This entry covers 7 crystals of the NiAs type. Their density of states near the Fermi level, bulk modulus and lattice parameter a were calculated with r2SCAN, using the unnamed plane-wave code.

| crystal | DOS within 0.2 eV of the Fermi level (states/eV per atom) | bulk modulus (GPa) | a (Å) |
|---|---|---|---|
| PtAs | 0.48 | 156.7 | 3.88 |
| PtBi | 0.45 | 118.8 | 4.38 |
| PtSb | 0.44 | 137.8 | 4.18 |
| PtSn | 0.35 | 145.1 | 4.14 |
| AuSn | 0.31 | 85.4 | 4.36 |
| AlAs | 0.17 | 93.1 | 3.75 |
| AlP | 0.13 | 113.9 | 3.59 |

The highest bulk modulus here is 156.7 GPa, for PtAs. The lowest is 85.4 GPa, for AuSn. Sorting by density of states near the Fermi level roughly sorts by bulk modulus in the same direction. The match is not exact. PtBi and PtSn do not fit the tendency. The density of states near the Fermi level is 0.45 states/eV per atom for PtBi and 0.35 states/eV per atom for PtSn. The bulk modulus is 118.8 GPa for PtBi and 145.1 GPa for PtSn, so the bulk modulus of PtBi is lower.